Work function and mean nearest-neighbour distance across single layers

This table lists the work function and mean nearest-neighbour distance of 13 single layers. We calculate all values with PBEsol in the unnamed code.

```
crystal        work function (eV)  mean nearest-neighbour distance (Å)
MnFeF4                        4.8                                2.082
TiClO                         5.2                                2.124
TiPSe3                        4.1                                2.316
Ca2CuBr2O2                    5.5                                2.370
ReWS4                         4.4                                2.382
TaWMoS6                       5.8                                2.402
TaMoS4                        6.0                                2.414
CdFePBr                       5.4                                2.449
FeBrCl                        5.2                                2.473
WMoTe2Se2                     4.6                                2.598
ZrHfSn2Se8                    5.7                                2.675
Zr2Hf2Te4Se3S                 5.0                                2.679
ZrTiSnTe6                     5.1                                2.814
```

Across these crystals, the work function and the mean nearest-neighbour distance do not relate in any obvious pattern. TaMoS4 has the largest work function in the table, at 6.0 eV, and TiPSe3 has the smallest, at 4.1 eV.